The table below lists 15 crystals that contain aluminium with their mean nearest-neighbour distance and density, all calculated with EAM in LAMMPS.

| crystal | structure | mean nearest-neighbour distance (Å) | density (g/cm³) |
|---|---|---|---|
| AlCoPt2 | R3m | 2.6538 | 13.9 |
| AlCuAu2 | I-4m2 | 2.8054 | 12.8 |
| AlCu2Pt | R-3m | 2.5321 | 11.2 |
| Al2Ni5Pt | I4/mmm | 2.5892 | 9.1 |
| AlNi6Cu | P4/mmm | 2.5094 | 8.0 |
| AlCoNi6 | P4/mmm | 2.4986 | 7.9 |
| Al2Ni2Cu3Ag3 | Pm | 2.6251 | 7.8 |
| AlFe3Co | Cm | 2.4732 | 6.9 |
| AlAg | R-3m | 2.8580 | 6.7 |
| Al2CuAg | P4mm | 2.7496 | 6.0 |
| Al5Ag3 | Amm2 | 2.8558 | 5.7 |
| Al4Ag | I4/m | 2.8568 | 4.3 |
| Al5Ag | P2/m | 2.8552 | 4.0 |
| Ti2Al3 | R-3m | 2.8873 | 3.4 |
| MgAl | P4/mmm | 2.9432 | 2.3 |

There is a tendency for the density to be lower where the mean nearest-neighbour distance is larger. Compare AlCoPt2 with AlFe3Co: at 2.6538 Å against 2.4732 Å, the mean nearest-neighbour distance of AlCoPt2 is larger, while its density of 13.9 g/cm³ is higher than the 6.9 g/cm³ of AlFe3Co. The mean nearest-neighbour distance ranges from 2.4732 Å for AlFe3Co up to 2.9432 Å for MgAl.